Calculated elastic constant C11, shear modulus and longitudinal speed of sound: crystals of space group R-3m

11 crystals of space group R-3m, elastic constant C11, shear modulus and longitudinal speed of sound. All values calculated with LDA in SIESTA 5.4.2.

\begin{tabular}{lrrr}
\hline
crystal & C11 (GPa) & shear modulus (GPa) & longitudinal speed of sound (km/s) \\
\hline
LiAu3O2 & 123 & 6.3 & 3.3 \\
Sc2Te3 & 79 & 23.9 & 3.5 \\
Sb & 108 & 31.4 & 3.6 \\
LiYTe2 & 81 & 24.7 & 3.7 \\
Ag3Au2 & 216 & 34.5 & 3.7 \\
Sn2TeSe & 98 & 33.0 & 3.9 \\
AlAg & 156 & 33.0 & 4.8 \\
Ge2SeS & 140 & 52.7 & 5.2 \\
SrSi2 & 129 & 40.8 & 5.8 \\
BaZrN2 & 291 & 100.6 & 6.5 \\
Sc2CN & 325 & 105.1 & 9.0 \\
\hline
\end{tabular}

The elastic constant C11 of Sc2CN, 325 GPa, is the highest in the table. That of Sc2Te3, 79 GPa, is the lowest. The table shows a tendency toward a higher shear modulus in crystals with a higher elastic constant C11. One exception: LiAu3O2, with elastic constant C11 123 GPa, has a shear modulus of 6.3 GPa, while LiYTe2, with elastic constant C11 81 GPa, has 24.7 GPa. So LiAu3O2 has the higher elastic constant C11 but its shear modulus is lower. The 3 crystals that contain tellurium have a mean elastic constant C11 of 86 GPa, the others one of 186 GPa.